# Screening of crystals of space group Pmm2: maximum atomic spin moment and mean nearest-neighbour distance

Listed below are the maximum atomic spin moment and mean nearest-neighbour distance of 9 crystals of space group Pmm2, as obtained from calculations at the r2SCAN level with the unnamed plane-wave code.

| crystal | max. spin moment of an atom (μB) | mean nearest-neighbour distance (Å) |
|---|---|---|
| Co5Rh | 2.0 | 2.46 |
| Ba2VMnO6 | 3.3 | 2.04 |
| MnFe3CoNi3 | 3.4 | 2.41 |
| MnFe2Ni6Pt3 | 3.8 | 2.57 |
| MnFe2Ni6Pd3 | 3.8 | 2.56 |
| MnFeNiPt | 3.9 | 2.59 |
| MnCd3S4 | 4.2 | 2.48 |
| MnCd3Se4 | 4.3 | 2.60 |
| MnCd3Te4 | 4.4 | 2.79 |

Of all entries, MnCd3Te4 has the largest maximum atomic spin moment and Co5Rh the smallest maximum atomic spin moment, at 4.4 μB and 2.0 μB respectively. In the majority of cases, the crystals of larger mean nearest-neighbour distance are also those of larger maximum atomic spin moment. One departure from the trend concerns MnFe2Ni6Pt3 and MnCd3S4. With 2.57 Å against 2.48 Å, MnFe2Ni6Pt3 has the larger mean nearest-neighbour distance, but its maximum atomic spin moment (3.8 μB) is smaller than that of MnCd3S4 (4.2 μB). A comparison of Co5Rh and MnCd3S4 shows that a nearly equal mean nearest-neighbour distance (2.46 Å, 2.48 Å) can go with a clearly different maximum atomic spin moment (2.0 μB, 4.2 μB). Taking separately the 3 crystals that contain cadmium, one finds a mean maximum atomic spin moment of 4.3 μB for them and of 3.4 μB for the rest.